**Results for crystals of four elements: formation energy, mean nearest-neighbour distance and density**

Listed below are 18 crystals of four elements together with their formation energy, mean nearest-neighbour distance and density, as obtained from calculations with PBE in VASP. The mean atomic mass is obtained from the formula of each compound and is therefore not an outcome of the calculations.

```
crystal             formation energy (eV/atom)  mean atomic mass (u)  mean nearest-neighbour distance (Å)  density (g/cm³)
Ba2AgAuP2 (P-6m2)                        -0.82                 106.9                                2.878              6.7
In3SbAsP (P3m1)                          -0.16                  95.4                                2.666              5.1
Sn4TeSeS2 (I-4m2)                        -0.34                  93.2                                2.922              5.6
CsCaIBr2 (Pmma)                          -1.96                  91.9                                3.140              3.7
NbSnPb2S6 (P4/mmm)                       -0.33                  81.8                                2.614              5.5
Mn6Hg2CN (P4/mmm)                         0.00                  75.7                                2.180              9.6
SrLuAl4Ge4 (P2/m)                        -0.37                  66.1                                2.643              5.0
Cs2TlFeF6 (Fm-3m)                        -2.41                  64.0                                2.321              5.2
Cs4TaBiF12 (P-3m1)                       -2.93                  63.9                                2.304              4.5
CoPtRuSi6 (Imm2)                         -0.41                  58.2                                2.360              6.6
LaYAl2Si2 (Imm2)                         -0.65                  56.3                                2.676              4.3
Ba2VRuO6 (P4/mmm)                        -2.22                  52.3                                2.136              6.7
LaV2AgO6 (P4/mmm)                        -2.33                  44.5                                2.065              6.5
LuYAl2O6 (P-3m1)                         -3.30                  41.4                                1.941              5.9
YSc3Ga3N7 (I4mm)                         -1.00                  37.9                                2.101              5.5
MnSnAs2O8 (C2/m)                         -1.34                  37.6                                1.771              4.6
Ca2Li2AsP (Pmm2)                         -0.91                  33.3                                2.657              2.7
MgZrB2O6 (R-3)                           -2.82                  23.3                                1.538              3.8
```

Of all crystals listed, CsCaIBr2 shows the largest mean nearest-neighbour distance (3.140 Å). At the other end of the range stands MgZrB2O6, with 1.538 Å. The mean atomic mass and the mean nearest-neighbour distance show a broad tendency to go together. Crystals with a higher mean atomic mass mostly also have a larger mean nearest-neighbour distance. The trend does not hold for all pairs. The mean atomic mass of Mn6Hg2CN is higher than that of Ca2Li2AsP (75.7 u against 33.3 u), but its mean nearest-neighbour distance is smaller (2.180 Å against 2.657 Å). The comparison between NbSnPb2S6 and LaYAl2Si2 yields an additional exception, since NbSnPb2S6 combines the higher mean atomic mass (81.8 u versus 56.3 u) with a mean nearest-neighbour distance that is smaller than that of LaYAl2Si2 (2.614 Å versus 2.676 Å).